# Calculated elastic constant C33, elastic constant C12, formation energy and elastic constant C13 for crystals that contain silicon

This table covers 8 crystals that contain silicon. For each, the elastic constant C33, elastic constant C12, formation energy and elastic constant C13 were computed with r2SCAN+rVV10. VASP was used.

| crystal | structure | C33 (GPa) | C12 (GPa) | formation energy (eV/atom) | C13 (GPa) |
|---|---|---|---|---|---|
| SiH | P-3m1 | 14 | 32 | 0.046 | 7 |
| GeSiC2 | P-6m2 | 26 | 166 | 0.522 | 3 |
| SiPbC2 | P-6m2 | 27 | 186 | 1.527 | 7 |
| SiSnC2 | P-6m2 | 28 | 182 | 1.044 | 7 |
| InSiTe3 | P-31m | 28 | 26 | −0.293 | 9 |
| HfSiC2 | P-4m2 | 302 | 63 | −0.123 | 132 |
| TiSiC2 | P-4m2 | 316 | 64 | −0.184 | 138 |
| ZrSiO4 | I-4m2 | 338 | 133 | −3.174 | 161 |

The elastic constant C33 and the elastic constant C13 tend to rise together. A higher elastic constant C33 is mostly found with a higher elastic constant C13. Against this tendency, the elastic constant C13 of GeSiC2 (3 GPa) is lower than that of SiH (7 GPa), although GeSiC2 has a higher elastic constant C33 (26 GPa against 14 GPa). At the top of the range in elastic constant C33 stands ZrSiO4, with 338 GPa. At the bottom stands SiH, with 14 GPa.